This table gives the lattice parameter a and minimum direct gap for 16 crystals of space group I4mm that contain oxygen. The values come from calculations with PBE, done in CP2K 2026.2.

| crystal | a (Å) | minimum direct gap (eV) |
|---|---|---|
| Sr3HfSnO7 | 4.137 | 2.945 |
| Sr3ZrTiO7 | 4.083 | 2.129 |
| RbKHgO2 | 4.142 | 2.009 |
| Ti2GePbO6 | 5.371 | 2.575 |
| TaVO5 | 5.117 | 0.162 |
| ZrMoO5 | 5.334 | 0.775 |
| Sr3ZrHfO7 | 4.151 | 3.551 |
| BaHf2PbO6 | 5.901 | 3.529 |
| ScBiTeO2 | 3.879 | 1.469 |
| ZrTiPb2O6 | 5.720 | 2.713 |
| Sr3HfTiO7 | 4.046 | 2.148 |
| CaTi2PbO6 | 5.406 | 2.210 |
| SrTi2PbO6 | 5.556 | 1.970 |
| MgTi2PbO6 | 5.381 | 2.546 |
| BaNb2Al2Pb3O12 | 5.682 | 0.994 |
| BaSrTi2O6 | 5.620 | 1.786 |

The lattice parameter a ranges from 3.879 Å for ScBiTeO2 to 5.901 Å for BaHf2PbO6. The data give no clear trend between the lattice parameter a and the minimum direct gap.